I run PBE calculations in VASP for 8 sheets that contain selenium, and the table shows the resulting ionisation energy and electron affinity.

| crystal | ionisation energy (eV) | electron affinity (eV) |
|---|---|---|
| Bi3SbTe2Se4 | 5.8 | 4.84 |
| ScBiSb2Te4Se2 | 5.3 | 4.36 |
| Bi2Se2O | 5.3 | 4.26 |
| In6TeSe3S2 | 5.9 | 4.52 |
| CdSe | 5.1 | 4.65 |
| Ga2In6Se5S3 | 6.0 | 4.47 |
| GeSe2 | 4.9 | 4.37 |
| SrPSe3 | 5.9 | 3.73 |

The ionisation energy tells you little about the electron affinity here. The two show no clear link in this table. The ionisation energy ranges from 4.9 eV for GeSe2 up to 6.0 eV for Ga2In6Se5S3.